# Crystals that contain nitrogen: minimum direct gaps

With Quantum ESPRESSO, the minimum direct gaps were computed at the revPBE+D3(BJ) level for 9 crystals that contain nitrogen, which are collected in the following table. Relaxed structures from PBE served as input for the calculations reported here. The mean atomic mass is not a calculated result but follows directly from the chemical formula.

```
crystal     structure  minimum direct gap (eV)  mean atomic mass (u)
Si2N2O         Cmc2_1                      5.1                  20.0
Si3N4           Fd-3m                      3.4                  20.0
Si3N4          P6_3/m                      4.5                  20.0
Si3N4           I-43d                      4.2                  20.0
Si3N4            P31c                      4.8                  20.0
MgSiN2         Pna2_1                      4.5                  20.1
Si5GeN8          R-3m                      2.5                  23.2
AlGa5N6            Cm                      2.2                  38.3
AlGa2In2N5     C222_1                      0.7                  46.6
```

The minimum direct gap ranges from 0.7 eV for AlGa2In2N5 to 5.1 eV for Si2N2O. The minimum direct gap and the mean atomic mass largely run in opposite directions: the higher the mean atomic mass, the smaller the minimum direct gap in most cases. One deviation is found for MgSiN2 and Si3N4 (Fd-3m). The mean atomic mass is 20.1 u for MgSiN2 and 20.0 u for Si3N4 (Fd-3m), while the minimum direct gap is 4.5 eV and 3.4 eV, so the minimum direct gap of MgSiN2 is larger despite its higher mean atomic mass.